The table below covers 18 crystals that contain titanium and gives the mean nearest-neighbour distance, formation energy and density of each. r2SCAN calculations in VASP 6.6.1 supply every value.

```
crystal              mean nearest-neighbour distance (Å)  formation energy (eV/atom)  density (g/cm³)
K2TiCl6 (Fm-3m)                                   2.5942                      −2.071            2.396
ZrTi2NbSi4 (Pmm2)                                 2.6155                      −0.473            5.097
TiTeH2O6 (R-3)                                    1.5444                      −1.515            5.405
ZrTi2TaSi8 (Amm2)                                 2.5129                      −0.494            5.484
ZrHfTi2Se8 (C222)                                 2.5702                      −1.238            5.521
Ti5Se4 (I4/m)                                     2.6029                      −1.180            5.619
Sr2TiSnO6 (Pmm2)                                  2.1069                      −2.982            5.692
TiVSiGe (Pmmn)                                    2.5198                      −0.355            5.766
ZrTi2N3 (C2/m)                                    2.1445                      −1.932            6.078
Ti2AlAuO6 (P4/mmm)                                2.0260                      −2.057            6.262
Ti2WSi5Ge (C2)                                    2.5393                      −0.405            6.490
Hf2TiNbSi8 (Pmm2)                                 2.5292                      −0.505            6.514
TiCo6Si2Ge4 (P-6m2)                               2.3789                      −0.276            7.827
ZrTiPb2O6 (P4mm)                                  2.0427                      −2.672            7.833
TiRuBi2O6 (R-3m)                                  2.0488                      −1.639            8.578
Hf3Ti2C5 (Immm)                                   2.2306                      −1.082            9.910
TiTa2VC2 (Pm)                                     2.0980                      −0.681           10.448
HfTiW2Mo2 (Imm2)                                  2.7935                      −0.073           12.392
```

The table's highest density belongs to HfTiW2Mo2 (12.392 g/cm³), its lowest to K2TiCl6 (2.396 g/cm³). The density and the formation energy show no clear relation in this table. TiCo6Si2Ge4 and ZrTiPb2O6 match closely in density (7.827 g/cm³ against 7.833 g/cm³) and still differ clearly in formation energy (−0.276 eV/atom against −2.672 eV/atom). Averaged over the 4 crystals that contain hafnium, the density comes to 8.584 g/cm³. The other crystals give a mean of 6.355 g/cm³.